# Table of ionisation energy, electron affinity and minimum direct gap for films that contain aluminium

r2SCAN+D3(BJ)-ATM calculations in the unnamed plane-wave code give the ionisation energy, electron affinity and minimum direct gap shown below for 8 films that contain aluminium.

```
crystal          crystal structure   film  ionisation energy (eV)  electron affinity (eV)  minimum direct gap (eV)
TaAlO4(001)                   C2/m  6.1 Å                     7.1                     2.3                      4.9
SrAlGaSe4(100)              P4/nbm  7.7 Å                     6.4                     3.5                      3.0
Al6As5P(10-10)                P31m  6.0 Å                     5.8                     4.4                      1.7
AlGaInP3(11-20)               P3m1  5.9 Å                     5.7                     4.8                      1.0
AlGa2As3(100)                 Imm2  8.0 Å                     5.4                     4.0                      1.6
AlInSbAs(11-20)               P3m1  6.6 Å                     5.3                     4.3                      1.4
Al2GaInN4(100)                 I-4  9.1 Å                     5.0                     4.3                      0.8
Sc3AlN4(11-20)                R-3m  4.6 Å                     3.4                     3.2                      0.3
```

Crystals whose ionisation energy is higher tend to have a larger minimum direct gap as well. This does not hold for AlGaInP3(11-20) and AlGa2As3(100). Although AlGaInP3(11-20) has the higher ionisation energy (5.7 eV against 5.4 eV), its minimum direct gap of 1.0 eV is smaller than the 1.6 eV of AlGa2As3(100). With 7.1 eV, TaAlO4(001) tops the table in ionisation energy. At the bottom is Sc3AlN4(11-20), with 3.4 eV.